The table lists the outward shift of the neighbours and maximum shift of a host atom of 10 nitrogen vacancies in crystals that contain nitrogen. All values come from calculations with PET-OMat-S+D3(BJ) in UPET 0.3.1.

<table>
<tr><th>crystal</th><th>crystal structure</th><th>defect</th><th>mean outward shift of neighbours (Å)</th><th>max. shift of a host atom (Å)</th></tr>
<tr><td>Ge3N4</td><td>P6_3/m</td><td>N vacancy (site 2 of 2), cell of 27 atoms</td><td>-0.09</td><td>0.104</td></tr>
<tr><td>Hf3N4</td><td>Fd-3m</td><td>N vacancy, cell of 27 atoms</td><td>0.00</td><td>0.102</td></tr>
<tr><td>Sc3Al2N5</td><td>R-3m</td><td>N vacancy (site 1 of 3), cell of 39 atoms</td><td>0.05</td><td>0.067</td></tr>
<tr><td>ZnSnN2</td><td>R3m</td><td>N vacancy (next to 3 Sn and 1 Zn), cell of 27 atoms</td><td>-0.06</td><td>0.119</td></tr>
<tr><td>Sc6GaIn2N9</td><td>P-31m</td><td>N vacancy (site 3 of 3), cell of 35 atoms</td><td>0.08</td><td>0.080</td></tr>
<tr><td>YGa9In2N12</td><td>P1</td><td>N vacancy (site 12 of 12), cell of 23 atoms</td><td>-0.06</td><td>0.212</td></tr>
<tr><td>YSc5N6</td><td>P2/m</td><td>N vacancy (site 4 of 4), cell of 23 atoms</td><td>0.07</td><td>0.081</td></tr>
<tr><td>ScAlN2</td><td>P3m1</td><td>N vacancy (site 7 of 8), cell of 47 atoms</td><td>-0.07</td><td>0.108</td></tr>
<tr><td>ScAlInN3</td><td>P3m1</td><td>N vacancy (next to 3 In and 3 Sc), cell of 23 atoms</td><td>-0.01</td><td>0.084</td></tr>
<tr><td>Hf5GeN8</td><td>Pm</td><td>N vacancy (site 8 of 8), cell of 27 atoms</td><td>-0.01</td><td>0.077</td></tr>
</table>

Crystals with a larger maximum shift of a host atom tend to have a smaller outward shift of the neighbours, though not in every case. Compared with the N vacancy in Ge3N4, the N vacancy in YGa9In2N12 has a larger maximum shift of a host atom (0.212 Å against 0.104 Å) and still an outward shift of the neighbours that is larger (-0.06 Å against -0.09 Å).

A further exception involves the N vacancy in Sc6GaIn2N9 and the N vacancy in Sc3Al2N5: the N vacancy in Sc6GaIn2N9 has the larger maximum shift of a host atom (0.080 Å against 0.067 Å), yet its outward shift of the neighbours of 0.08 Å is larger than the 0.05 Å of the N vacancy in Sc3Al2N5. The maximum shift of a host atom hardly differs between the N vacancy in Ge3N4 and the N vacancy in Hf3N4, at 0.104 Å and 0.102 Å, while the outward shift of the neighbours differs clearly, at -0.09 Å and 0.00 Å. At 0.212 Å, the maximum shift of a host atom of the N vacancy in YGa9In2N12 is the largest in the table. The smallest maximum shift of a host atom belongs to the N vacancy in Sc3Al2N5, with 0.067 Å. Averaged over the 5 crystals that contain scandium, the maximum shift of a host atom is 0.084 Å. The remaining crystals average 0.123 Å.